Computed values: density of states near the Fermi level and mean nearest-neighbour distance of films with (110) faces

Below are the density of states near the Fermi level and mean nearest-neighbour distance of 17 films with (110) faces. We calculated them with PBE, using Quantum ESPRESSO.

| crystal | crystal structure | film | DOS within 0.2 eV of the Fermi level (states/eV per atom) | mean nearest-neighbour distance (Å) |
|---|---|---|---|---|
| Ag(110) | fcc | 8.8 Å | 0.29 | 2.87 |
| NbC(110) | zinc blende | 6.8 Å | 0.33 | 2.03 |
| Hf5CN4(110) | I4/m | 10.2 Å | 0.34 | 2.18 |
| ZnCu(110) | CsCl type | 6.3 Å | 0.37 | 2.55 |
| MnPtSb(110) | half-Heusler | 8.8 Å | 0.39 | 2.63 |
| IrSn4(110) | Ccce | 11.3 Å | 0.41 | 2.71 |
| MnNiAs(110) | half-Heusler | 6.0 Å | 0.47 | 2.40 |
| Zr2HfTi2N5(110) | I4/mmm | 8.9 Å | 0.47 | 2.13 |
| Ti3Ta2N5(110) | – | 8 Å, Ta at the surface | 0.58 | 2.11 |
| LiInCdNi(110) | F-43m | 4.5 Å | 0.64 | 2.65 |
| LaPtGe(110) | I4_1md | 6.1 Å | 0.71 | 2.65 |
| Ti2ZnPt(110) | P4mm | 9.1 Å | 0.82 | 2.64 |
| LaNiSi(110) | I4_1md | 4.4 Å | 0.87 | 2.42 |
| BeFeNi2(110) | P4/mmm | 3.6 Å | 0.87 | 2.26 |
| Ta2W2Mo(110) | I4mm | 6.8 Å | 1.05 | 2.71 |
| TiCu(110) | P4/nmm | 4.4 Å | 1.14 | 2.51 |
| Pd(110) | fcc | 8.4 Å | 2.44 | 2.72 |

Knowing the density of states near the Fermi level of a crystal here does not help to guess its mean nearest-neighbour distance.